Using VASP with OFR2, we obtained the density and volume per atom of 21 crystals of two elements, listed in the table below.

```
crystal             density (g/cm³)  volume per atom (Å³)
V3Pd (Pm-3n)                    8.0                 13.49
La2O3 (P-3m1)                   6.8                 15.98
BeTe (NiAs type)                5.9                 19.07
LuTe (WC type)                  9.4                 26.77
La2S3 (P-3m1)                   4.8                 25.85
TaC (WC type)                  14.0                 11.48
BP (R-3m)                       3.0                 11.76
SrO (rock salt)                 5.1                 16.95
HfPb2 (Cmcm)                   13.5                 24.39
RuSe2 (rutile)                  7.2                 20.01
NbAl3 (Cu3Au type)              4.7                 15.51
SnO2 (rutile)                   6.8                 12.18
WMo (P4/mmm)                   14.9                 15.60
TeO3 (R-3c)                     6.3                 11.56
V2Ga (I4/mmm)                   7.0                 13.50
V3Cu (Pm-3n)                    7.1                 12.69
ZnSe (P4_2/mnm)                 5.1                 23.43
WAs2 (C2/m)                    10.9                 16.88
Nb3Sb (Pm-3n)                   9.2                 18.07
V2C (CdI2 type)                 5.9                 10.69
MgTe (NiAs type)                5.0                 25.47
```

We find no clear link between the density and the volume per atom for this set of crystals. In g/cm³, density is 1.6605 times the mean atomic mass in u divided by the volume per atom in Å³. RuSe2 and V3Cu nearly match in density (7.2 g/cm³ and 7.1 g/cm³). In volume per atom they are clearly apart, with 20.01 Å³ for RuSe2 and 12.69 Å³ for V3Cu. The density spans from 3.0 g/cm³ for BP to 14.9 g/cm³ for WMo.